Each row is one of 6 crystals of space group R3, and the columns give the maximum zone-centre phonon frequency without LO shift, mean nearest-neighbour distance and minimum optical phonon frequency. The numbers are calculated, using PBEsol as implemented in VASP.

```
crystal,"max. phonon at Γ, no LO shift (cm⁻¹)",mean nearest-neighbour distance (Å),min. optical phonon at Γ (cm⁻¹)
Ni4Si3Ge,373.2,2.361,106
Al2Se3,455.2,2.355,50
LaSc2BiO6,664.1,2.124,98
NaLiHfMoO6,888.0,1.974,119
CsHgAs3O6,801.9,1.912,46
NaLiTiMoO6,892.2,1.894,120
```

The mean nearest-neighbour distance is largest for Ni4Si3Ge (2.361 Å) and smallest for NaLiTiMoO6 (1.894 Å). In general, a larger mean nearest-neighbour distance comes with a lower maximum zone-centre phonon frequency without LO shift in this table, with some exceptions. Not every pair fits. For NaLiHfMoO6 the mean nearest-neighbour distance is 1.974 Å and for CsHgAs3O6 it is 1.912 Å, so NaLiHfMoO6 is ahead there. Its maximum zone-centre phonon frequency without LO shift, however, is higher: 888.0 cm⁻¹ for NaLiHfMoO6, 801.9 cm⁻¹ for CsHgAs3O6.